The 8 sheets that contain sulfur in this table are compared by minimum direct gap, energy above the bulk and mean nearest-neighbour distance. The calculations used r2SCAN+D3(BJ) and were run in the unnamed code.

```
crystal             form  minimum direct gap (eV)  energy above the bulk (J/m²)  mean nearest-neighbour distance (Å)
WMoSe3S         4 layers                      0.8                          0.49                                2.466
TiS3            2 layers                      0.5                          0.42                                2.242
HfTiSe2S2       2 layers                      0.3                          0.39                                2.504
Sb4Te3Se2S      2 layers                      0.6                          0.31                                2.880
SnS2            2 layers                      2.1                          0.30                                2.570
GaInS2          4 layers                      1.1                          0.29                                2.429
Ga2SeS          2 layers                      2.2                          0.26                                2.377
Ga4In2SeS5  single layer                      2.5                          0.26                                2.390
```

There is a general tendency for the minimum direct gap to be smaller where the energy above the bulk is higher. The tendency does not hold for WMoSe3S and HfTiSe2S2. The energy above the bulk of WMoSe3S, 0.49 J/m², is higher than that of HfTiSe2S2, 0.39 J/m², but its minimum direct gap, 0.8 eV, is larger than the 0.3 eV of HfTiSe2S2. Averaged over the 3 crystals that contain gallium, the minimum direct gap is 1.9 eV, compared with 0.9 eV for the rest.